**Computed density, formation energy and Fermi velocity: crystals of space group P3m1**

CP2K calculations with PBEsol give the density, formation energy and Fermi velocity listed here for 9 crystals of space group P3m1.

| crystal | density (g/cm³) | formation energy (eV/atom) | mean Fermi velocity (×10⁵ m/s) |
|---|---|---|---|
| WMoSiGe | 10.333 | -0.07 | 4.13 |
| CuAgIrRu | 13.685 | 0.19 | 4.79 |
| CdGeBiN | 7.204 | 0.37 | 4.14 |
| NiPtRu2 | 14.295 | 0.03 | 3.14 |
| SnPbSbN | 7.911 | 0.18 | 9.98 |
| AlCuIrRu | 11.845 | -0.07 | 3.81 |
| ZrMoCN | 7.715 | -0.54 | 3.33 |
| Nb2CN | 6.516 | -0.40 | 3.71 |
| SiPb3 | 7.324 | 0.45 | 4.95 |

The highest formation energy belongs to SiPb3 (0.45 eV/atom), the lowest to ZrMoCN (-0.54 eV/atom). Where the Fermi velocity is higher, the formation energy is usually higher too. Compare SnPbSbN and CdGeBiN: the Fermi velocity is higher for SnPbSbN (9.98 ×10⁵ m/s, against 4.14 ×10⁵ m/s), but the formation energy is lower (0.18 eV/atom, against 0.37 eV/atom). For WMoSiGe and CdGeBiN the Fermi velocity is close, 4.13 ×10⁵ m/s and 4.14 ×10⁵ m/s, while the formation energy is clearly apart, -0.07 eV/atom and 0.37 eV/atom.